# Computed formation energy, density and elastic constant C13 across crystals that contain copper

Each of the 15 crystals that contain copper in the table was calculated with MACE-MPA-0 in MACE, and the columns give the resulting formation energy, density and elastic constant C13.

```
crystal     structure  formation energy (eV/atom)  density (g/cm³)  C13 (GPa)
Cu2Ru3          P-3m1                      0.7602              9.9         81
Cu2Mo          P6/mmm                      0.2497              9.5        159
Fe5Cu3         I4/mmm                      0.1360              8.2        130
CoCuPd           P3m1                      0.1051              9.7         93
CuIr             P3m1                      0.0879             15.8        139
AlCu5Hg2       I4/mmm                      0.0446             10.6         95
Li4AlCu2Ag       R-3m                     -0.0838              4.2         17
Ni5CuSe6          R-3                     -0.2163              7.2         80
SrMgCuBi2        P3m1                     -0.3264              6.5         33
AlInCu2Se4      P-3m1                     -0.3563              4.9         36
ZnCuTeS           R3m                     -0.3802              5.2         37
RbTiCuN2        P-4m2                     -0.5276              4.4         24
TiMnCu2S4       I-42m                     -0.7227              3.8         61
CuBiO2           P4mm                     -0.8790              8.2         23
ScGaCu2O4        R-3m                     -1.9673              5.1         90
```

Of all entries, Cu2Mo has the highest elastic constant C13, 159 GPa, and Li4AlCu2Ag the lowest, 17 GPa. In this table, elastic constant C13 and density tend to rise together. Compare TiMnCu2S4 and CuBiO2: the elastic constant C13 is 61 GPa for TiMnCu2S4 and 23 GPa for CuBiO2, yet the density of TiMnCu2S4, 3.8 g/cm³, is lower than that of CuBiO2, 8.2 g/cm³.